**Ionisation energy, electron affinity and minimum direct gap of films that contain cadmium**

The table below lists the ionisation energy, electron affinity and minimum direct gap of 6 films that contain cadmium. All values were calculated with PBE in SIESTA 5.4.2. Before these calculations, the structures were relaxed with LDA.

```
crystal           crystal structure    film  ionisation energy (eV)  electron affinity (eV)  minimum direct gap (eV)
MgCdTe2(11-20)                 P3m1   6.8 Å                    5.56                    3.05                     2.51
CdO(10-10)                 wurtzite   6.2 Å                    5.84                    5.11                     0.73
ZnCdSe2(11-20)                 P3m1   8.1 Å                    5.87                    3.73                     2.14
CdSnO3(0001)                    R-3  19.7 Å                    6.14                    4.63                     1.54
ScInCdO4(11-20)                 R3m   3.4 Å                    5.70                    3.56                     2.14
Zn2CdHg2Te5(010)                 Cm   6.6 Å                    4.94                    3.28                     1.65
```

The largest minimum direct gap in the table was found for MgCdTe2(11-20) (2.51 eV), the smallest for CdO(10-10) (0.73 eV). The electron affinity and the minimum direct gap tended to move in opposite directions: where the electron affinity was larger, the minimum direct gap was usually smaller. This did not hold for ZnCdSe2(11-20) and Zn2CdHg2Te5(010). The electron affinity of ZnCdSe2(11-20), 3.73 eV, exceeded that of Zn2CdHg2Te5(010), 3.28 eV, but the minimum direct gap of ZnCdSe2(11-20) was larger, at 2.14 eV against 1.65 eV. The 3 crystals that contain oxygen had a mean minimum direct gap of 1.47 eV, against 2.10 eV for the others.